Calculated surface energy and mean nearest-neighbour distance of films that contain copper

The following table gives calculated values for 14 films that contain copper. The surface energy and mean nearest-neighbour distance were computed with PET-MAD-S 1.6, and all runs were performed with UPET.

| crystal | crystal structure | film | surface energy (J/m²) | mean nearest-neighbour distance (Å) |
|---|---|---|---|---|
| CuAuSb2(10-10) | P-3m1 | 3.8 Å | 0.32 | 2.64 |
| CuBS2(110) | I-42d | 5.3 Å | 0.39 | 1.95 |
| CuSbS2(100) | Pnma | 12.0 Å | 0.46 | 2.34 |
| CuAgSn(001) | I4/mmm | 19.2 Å | 0.56 | 2.71 |
| In4CuAg(100) | I422 | 10.1 Å | 0.59 | 2.74 |
| CuAu3(111) | Cu3Au type | 11.5 Å | 0.97 | 2.79 |
| Al2Cu(001) | Immm | 16.6 Å | 1.16 | 2.65 |
| ThCu2(10-11) | P6/mmm | 10.1 Å | 1.22 | 2.61 |
| CuAu(110) | P4/mmm | 16.0 Å | 1.31 | 2.68 |
| CaCuP(11-20) | P6_3/mmc | 6.1 Å | 1.32 | 2.45 |
| LaCu2Ge2(100) | I4/mmm | 4.2 Å | 1.35 | 2.53 |
| Al2CuPt(001) | P2_1 | 14.5 Å | 1.43 | 2.50 |
| Al6Cu2Ru(10-10) | P-3m1 | 7.1 Å | 1.63 | 2.43 |
| TaCu(11-20) | WC type | 8.4 Å | 1.89 | 2.53 |

The data do not show any evident connection between the surface energy and the mean nearest-neighbour distance.